# Computed maximum atomic spin moments for crystals that contain barium

Below are calculated values for 11 crystals that contain barium. The table gives the maximum atomic spin moments, computed with PBE in SIESTA. All structures come from an earlier relaxation with PBEsol. The mean atomic mass is not a result of the calculations. It follows from the formula.

```
crystal     structure  max. spin moment of an atom (μB)  mean atomic mass (u)
Ba2NiMoO6       Fm-3m                              1.57                    53
BaSrMn2O6       P-6m2                              2.64                    43
Ba2MnCoO6      P4/mmm                              2.46                    48
Ba2ReGeO6       P-3m1                              1.87                    63
Ba2VBiO6           Pm                              0.53                    63
Ba2CoB6O12        R-3                              2.63                    28
Ba2MnCdO4      P4/mmm                              2.61                    63
BaHfMnWO6       F-43m                              3.91                    65
Ba2NiB6O12        R-3                              1.63                    28
BaHfTi2O6         R32                              0.62                    51
BaMnSn2        I4/mmm                              3.47                   107
```

The largest maximum atomic spin moment belongs to BaHfMnWO6, at 3.91 μB. The smallest belongs to Ba2VBiO6, at 0.53 μB. No clear link between the maximum atomic spin moment and the mean atomic mass appears in these results. With almost equal maximum atomic spin moments (2.63 μB and 2.61 μB), Ba2CoB6O12 and Ba2MnCdO4 still differ clearly in mean atomic mass: 28 u against 63 u. The mean maximum atomic spin moment is 3.02 μB for the 5 crystals that contain manganese, and 1.48 μB for the others. Calculations of this kind do not tell us whether each crystal can be made. Some of them exist only on paper.